**Data brief: density and volume per atom of crystals that contain oxygen**

Calculations with PBEsol+D3(BJ) in VASP 6.6.1 gave the density and volume per atom of 7 crystals that contain oxygen, which are listed in the table. No calculation was needed for the mean atomic mass, which followed from the formula.

```
crystal	structure	mean atomic mass (u)	density (g/cm³)	volume per atom (Å³)
Al2O3	Amm2	20	3.4	10.1
SrZrO3	cubic perovskite	45	5.4	13.9
SnO2	Pa-3	50	7.6	11.0
HfO2	P2_12_12	70	11.2	10.4
Fe2O3	R-3c	32	6.3	8.4
SnO	Pmn2_1	67	6.7	16.6
SnO2	I4_1/amd	50	6.1	13.6
```

- The mean atomic mass mostly rose with the density across the table.
- SnO2 (Pa-3) (density 7.6 g/cm³, mean atomic mass 50 u) and SnO (density 6.7 g/cm³, mean atomic mass 67 u) did not fit: the crystal with the higher density had the lower mean atomic mass.
- Despite heavier atoms, SnO fell below SnO2 (Pa-3) in density. The larger volume per atom of SnO, 16.6 Å³ against 11.0 Å³, explained this, as density is the mean atomic mass over the volume per atom.